This entry collects densities of states near the Fermi level of 12 crystals that contain zirconium. We calculated everything with LDA, using Elk. The structures used here were relaxed with PBEsol first. The column for mean atomic mass is just taken from the formula, no calculation involved.

```
crystal,structure,mean atomic mass (u),DOS within 0.2 eV of the Fermi level (states/eV per atom)
ZrH2,I4/mmm,31,0.20
ZrTi2VSi4,Pmmm,44,0.59
ZrC,P6_3/mmc,52,0.11
ZrN,rock salt,53,0.33
ZrNbMo2N4,P2/m,54,0.32
ZrTa2C3,I4/mmm,82,0.30
ZrTa2C3,P-3m1,82,0.29
Zr2VW3,Cmmm,131,1.04
ZrHf,R-3m,135,1.45
ZrHf,CsCl type,135,1.69
ZrZnIr2,Heusler,135,0.13
ZrOs,CsCl type,141,0.25
```

ZrHf (CsCl type) comes out with the highest density of states near the Fermi level, 1.69 states/eV per atom. The lowest density of states near the Fermi level belongs to ZrC, at 0.11 states/eV per atom. Density of states near the Fermi level and mean atomic mass look unrelated in this set, at least as far as we can tell from the table.